### Crystals that contain boron: Young's modulus, bulk modulus and Poisson's ratio

Each row holds one of 13 crystals that contain boron. The columns give the Young's modulus, bulk modulus and Poisson's ratio, calculated with PBEsol in the unnamed code.

```
crystal,structure,Young's modulus (GPa),bulk modulus (GPa),Poisson's ratio
ZrTaB2,P4/mmm,329.42,215.46,0.25
BaB6,Pm-3m,310.42,151.02,0.16
TiNbB4,P6/mmm,585.37,284.00,0.16
Al2GaIn2B3P8,Pm,142.03,97.72,0.26
Ga3InB2P6,C2,158.89,100.72,0.24
Ga3BSb3N,Cm,59.50,56.36,0.32
In2BSb3,Imm2,72.52,54.28,0.28
VWB4,Pmmm,500.30,322.49,0.24
HfNbB4,P6/mmm,559.69,281.49,0.17
Al5B3N8,Pm,337.29,239.46,0.27
RbBF4,Cmcm,14.77,14.45,0.33
LaRu3B2,P6/mmm,271.67,229.44,0.30
GaB2P3,P3m1,213.32,123.83,0.21
```

In most cases, the crystal with the higher Poisson's ratio has the lower Young's modulus. Some pairs break this pattern. Al5B3N8 and GaB2P3 go against this tendency. Al5B3N8 has the higher Poisson's ratio of the two (0.27 against 0.21). Yet its Young's modulus is higher (337.29 GPa against 213.32 GPa). Another exception is the pair of VWB4 and BaB6. VWB4 has the higher Poisson's ratio, with 0.24 against 0.16. Yet the Young's modulus of VWB4 is higher, with 500.30 GPa against 310.42 GPa.